The table below gives effective hole mass and band gap for 12 crystals of three elements, calculated with LDA using SIESTA 5.4.2. The crystal structures were relaxed beforehand with a different method, r2SCAN+rVV10.

```
crystal   structure  hole mass (mₑ)  band gap (eV)
SnPb3O6          R3             1.2          1.770
B6AsN5          R32             0.4          1.451
WMo3Se8        Imm2             0.9          0.901
WMoTe4           Cm             1.4          0.867
WMo3S8         Pmm2             0.8          0.851
W4Te7Se          Pm             1.3          0.778
Mo4Te7Se         Cm             1.7          0.675
Sn8TeS7          Cm             1.4          0.655
TiPt2S6       P-31m             0.5          0.601
Sn8TeSe7         Cm             0.4          0.584
W3Te4Se2       P3m1             0.7          0.338
Ga2NCl        P-6m2             1.4          0.323
```

In this table the effective hole mass and the band gap show no clear relation. The largest band gap here is that of SnPb3O6, 1.770 eV, and the smallest is that of Ga2NCl, 0.323 eV.